Point defects in crystals that contain copper: maximum shift of a host atom and outward shift of the neighbours

Listed here are 19 point defects in crystals that contain copper with their maximum shift of a host atom and outward shift of the neighbours, calculated with PET-OMat-S in UPET.

| crystal | crystal structure | defect | max. shift of a host atom (Å) | mean outward shift of neighbours (Å) |
|---|---|---|---|---|
| CuI | zinc blende | Cu-on-I antisite, cell of 32 atoms | 0.18 | −0.2 |
| InCuSe2 | I-42d | In vacancy, cell of 31 atoms | 0.17 | −0.2 |
| NbCu3Se2S2 | Cmm2 | Nb vacancy, cell of 31 atoms | 0.26 | −0.1 |
| CuAuSn2 | P-6m2 | Cu-on-Sn antisite (next to 3 Au and 3 Cu), cell of 32 atoms | 0.11 | −0.1 |
| Hf2CoCu | P4/mmm | Cu vacancy, cell of 31 atoms | 0.06 | −0.1 |
| Hf2Al3Cu | R-3m | Cu-on-Al antisite, cell of 24 atoms | 0.08 | −0.1 |
| Al2CuAg2 | Immm | Cu-on-Al antisite, cell of 35 atoms | 0.11 | 0.0 |
| In3Cu8Ag | R3m | Cu vacancy (site 2 of 4), cell of 35 atoms | 0.06 | 0.0 |
| Al2Cu | Pmmm | Cu-on-Al antisite (next to 8 Al and 4 Cu), cell of 36 atoms | 0.14 | 0.0 |
| Ni2Cu | CdI2 type | Cu vacancy, cell of 26 atoms | 0.04 | 0.0 |
| CuPt | R-3m | Cu vacancy, cell of 31 atoms | 0.02 | 0.0 |
| Cu7Ir | P4/mmm | Cu vacancy (site 2 of 4), cell of 31 atoms | 0.03 | 0.0 |
| Cu2AgPd | P4/mmm | Cu vacancy, cell of 31 atoms | 0.10 | 0.0 |
| FeCu2GeS4 | I-42m | Ge vacancy, cell of 31 atoms | 0.15 | 0.0 |
| AlCuTe2 | R-3m | Al-on-Te antisite, cell of 28 atoms | 0.07 | 0.0 |
| Cu2AgAsS4 | I-42m | S-on-As antisite, cell of 40 atoms | 0.08 | 0.0 |
| InCu7O4 | P2/m | Cu vacancy (site 4 of 4), cell of 23 atoms | 0.30 | 0.1 |
| Al8Cu3Pt | C222 | Al-on-Cu antisite (site 2 of 3), cell of 36 atoms | 0.14 | 0.1 |
| Cu4BN2Cl | P4/mmm | B vacancy, cell of 31 atoms | 0.73 | 0.7 |

We find no clear link between the outward shift of the neighbours and the maximum shift of a host atom here.